Table of mean nearest-neighbour distance and density of states near the Fermi level for crystals of space group P6_3/mmc

I calculated the mean nearest-neighbour distance and density of states near the Fermi level of 8 crystals of space group P6_3/mmc with r2SCAN+D3(BJ), using VASP 6.6.1, and put the results in the table below. The mean atomic mass in the table is taken from the formula and is not a calculation result.

\begin{tabular}{lrrr}
\hline
crystal & mean nearest-neighbour distance (Å) & mean atomic mass (u) & DOS within 0.2 eV of the Fermi level (states/eV per atom) \\
\hline
LiC & 1.9665 & 9.48 & 0.4 \\
MoN & 2.1525 & 54.98 & 0.4 \\
VS2 & 2.3511 & 38.35 & 0.2 \\
TiS2 & 2.4346 & 37.33 & 0.2 \\
TiSe2 & 2.5674 & 68.60 & 0.3 \\
TiTe2 & 2.7861 & 101.02 & 0.4 \\
BiS2 & 2.7957 & 91.03 & 0.8 \\
Sn & 2.8246 & 118.71 & 0.0 \\
\hline
\end{tabular}

The mean nearest-neighbour distance tells you little about the density of states near the Fermi level in this table. I don't see a consistent pattern. Of all the entries, BiS2 comes out with the highest density of states near the Fermi level (0.8 states/eV per atom), while the lowest density of states near the Fermi level belongs to Sn (0.0 states/eV per atom). If you follow one element down its group, TiS2 0.2 states/eV per atom, TiSe2 0.3 states/eV per atom, TiTe2 0.4 states/eV per atom, the density of states near the Fermi level goes up at each step. TiTe2 and BiS2 are a good example that a similar mean nearest-neighbour distance doesn't mean a similar density of states near the Fermi level. The mean nearest-neighbour distance values are 2.7861 Å and 2.7957 Å, the density of states near the Fermi level values 0.4 states/eV per atom and 0.8 states/eV per atom.